The following table collects calculated Debye temperature, bulk modulus, lattice parameter a and Poisson's ratio for 6 crystals of the NiAs type. We obtain them with rev-vdW-DF2 in VASP 6.6.1.

```
crystal,elastic Debye temperature (K),bulk modulus (GPa),a (Å),Poisson's ratio
SnSe,207.1,46.18,4.1191,0.302
PbSe,182.7,48.45,4.2545,0.294
SnS,233.4,49.61,3.9670,0.314
PbS,207.2,54.55,4.1022,0.296
GeSe,277.1,56.32,3.9044,0.267
CdSe,157.4,64.76,4.0298,0.412
```

The lattice parameter a ranges from 3.9044 Å for GeSe to 4.2545 Å for PbSe. Crystals with a larger lattice parameter a mostly have a lower bulk modulus. The tendency does not hold for PbSe and SnSe. Although PbSe has a larger lattice parameter a (4.2545 Å against 4.1191 Å), its bulk modulus is higher than that of SnSe (48.45 GPa against 46.18 GPa).